**Calculated mean nearest-neighbour distance and minimum direct gap of crystals of space group P4/nmm**

Using SIESTA 5.4.2 and WC, we calculated the mean nearest-neighbour distance and minimum direct gap of 11 crystals of space group P4/nmm, and the table that follows lists them for each crystal.

```
crystal	mean nearest-neighbour distance (Å)	minimum direct gap (eV)
CaLiSb	2.9458	0.853
BaIF	2.9445	4.079
NaMgAs	2.7901	0.980
LaIO	2.7431	3.194
LiBeBi	2.7150	0.403
BaCdPF	2.6509	1.085
LaClO	2.6195	4.021
SrCuSeF	2.5003	1.410
SrAgOF	2.4594	0.380
LaCuSO	2.3754	1.697
ZrSO	2.3633	0.608
```

The minimum direct gap and the mean nearest-neighbour distance do not appear to be related in any clear way for these crystals. The mean nearest-neighbour distance is largest for CaLiSb, at 2.9458 Å, and smallest for ZrSO, at 2.3633 Å.